This table covers 10 crystals that contain calcium. Their densities were calculated in SIESTA 5.4.2 at the PBEsol+D3 level. No calculation is needed for the mean atomic mass, which the formula fixes.

| crystal | structure | mean atomic mass (u) | density (g/cm³) |
|---|---|---|---|
| CaHF | half-Heusler | 20.03 | 2.57 |
| CaMgS2 | P4/mmm | 32.13 | 2.68 |
| CaH2 | fluorite | 14.03 | 1.85 |
| Ca2AuSb | Heusler | 99.72 | 6.64 |
| K2CaC2O6 | R-3m | 21.66 | 2.70 |
| Ca2ZnN2 | I4/mmm | 34.71 | 3.78 |
| CaS | rock salt | 36.07 | 2.71 |
| CaC2 | I4/mmm | 21.37 | 2.31 |
| Na3CaLuSe4 | P-43m | 66.66 | 3.87 |
| CaF2 | Pnma | 26.02 | 3.63 |

In this set, the density is highest for Ca2AuSb (6.64 g/cm³) and lowest for CaH2 (1.85 g/cm³). Broadly, a higher mean atomic mass goes with a higher density in this set. Compare CaMgS2 and K2CaC2O6: CaMgS2 has the higher mean atomic mass, 32.13 u against 21.66 u, yet its density of 2.68 g/cm³ is lower than the 2.70 g/cm³ found for K2CaC2O6.